### Table of change in volume per atom, distance to the site's neighbours and density of states near the Fermi level for point defects in crystals that contain platinum

For 11 point defects in crystals that contain platinum I calculated the change in volume per atom, distance to the site's neighbours and density of states near the Fermi level with r2SCAN+D3(BJ), running the calculations in VASP 6.6.1. The table lists the results.

| crystal | crystal structure | defect | change in volume (%) | mean distance to neighbours (Å) | DOS within 0.4 eV of the Fermi level (states/eV per atom) |
|---|---|---|---|---|---|
| Pt2TeSe3 | P3m1 | 8.33% I | 2.529 | 2.7429 | 0.36 |
| HfPtTeSe3 | Pm | 8.33% I | 2.176 | 2.8264 | 0.30 |
| PtTeSe | C2/m | 8.33% In | 1.790 | 2.7222 | 0.26 |
| Pt4Te3Se5 | P3m1 | 20% Bi | 1.648 | 2.7264 | 0.32 |
| PtTe2 | CdI2 type | I-doped, cell of 27 atoms | 1.381 | 2.8510 | 0.37 |
| Pt4Te3Se3S2 | P3m1 | 25% Cl | 0.494 | 2.6827 | 0.34 |
| ZrPt2Se6 | P-3m1 | Ta-doped, cell of 36 atoms | −0.389 | 2.6102 | 0.18 |
| Zr2Pt3Se7S3 | P3m1 | 4.76% As | −1.230 | 2.4756 | 0.15 |
| ZrPtTeSe3 | P3m1 | S-doped, cell of 24 atoms | −1.841 | 2.4033 | 0.16 |
| PtPBr | P3m1 | C-doped, cell of 27 atoms | −2.119 | 2.0255 | 0.19 |
| PtSe2 | CdI2 type | Si-doped, cell of 27 atoms | −4.817 | 2.4478 | 0.18 |

The density of states near the Fermi level is highest for I-doped PtTe2, at 0.37 states/eV per atom, and lowest for Zr2Pt3Se7S3 with 4.76% As, at 0.15 states/eV per atom. Crystals with a higher density of states near the Fermi level mostly have a larger distance to the site's neighbours as well. Against this tendency, the distance to the site's neighbours of C-doped PtPBr (2.0255 Å) is smaller than that of Zr2Pt3Se7S3 with 4.76% As (2.4756 Å), although C-doped PtPBr has a higher density of states near the Fermi level (0.19 states/eV per atom against 0.15 states/eV per atom). Of the crystals in the table, 3 contain zirconium. Their mean density of states near the Fermi level is 0.16 states/eV per atom, while the others average 0.29 states/eV per atom.